## Young's modulus, bulk modulus and density of crystals of four elements

The following table gives calculated values of Young's modulus, bulk modulus and density for 19 crystals of four elements. All calculations used PET-OMat-S and were run in UPET 0.3.1.

| crystal | Young's modulus (GPa) | bulk modulus (GPa) | density (g/cm³) |
|---|---|---|---|
| KPtS6I (P-31c) | 20.99 | 19.06 | 3.588 |
| Al5Sb3AsP (Cm) | 83.21 | 57.15 | 3.771 |
| Al8GaInAs10 (Cm) | 94.74 | 63.95 | 3.960 |
| MgVPBr (P4/mmm) | 90.13 | 59.15 | 4.021 |
| LaFeAs2O6 (R3m) | 45.67 | 67.99 | 4.225 |
| Na4Li8HgPb3 (Pm-3m) | 33.62 | 20.40 | 4.645 |
| Ga2In2SbP3 (Amm2) | 76.39 | 55.68 | 4.693 |
| AlIn2AsN2 (Pm) | 93.07 | 85.45 | 5.663 |
| Y6ScInN8 (P2/m) | 259.87 | 156.89 | 5.922 |
| MgCo2Sn2S2 (C2/m) | 85.26 | 61.98 | 5.922 |
| ScAlIn2N4 (Fmmm) | 267.58 | 175.81 | 6.401 |
| GaIn3SbN3 (Pm) | 84.35 | 72.75 | 6.546 |
| Ta2SiGe4Pb (P-42m) | 26.98 | 63.15 | 6.889 |
| Zr4In2CN (P-3m1) | 171.04 | 114.91 | 7.120 |
| TaNbMoP3 (P3m1) | 307.56 | 194.91 | 8.254 |
| Ni3Pd3SiGe2 (Pm) | 124.98 | 159.52 | 9.099 |
| Ti2Ta2CN (Cmm2) | 304.84 | 220.39 | 10.037 |
| CoPtIr2Si4 (Pm) | 227.45 | 194.56 | 11.027 |
| PtIrSiGe (P2_1/m) | 209.34 | 176.89 | 12.910 |

As a rule, though not without exception, a crystal with a higher bulk modulus also has a higher density. An exception: Al8GaInAs10 has a higher bulk modulus than Ga2In2SbP3 (63.95 GPa and 55.68 GPa), but the density of Al8GaInAs10, 3.960 g/cm³, is lower than that of Ga2In2SbP3, 4.693 g/cm³.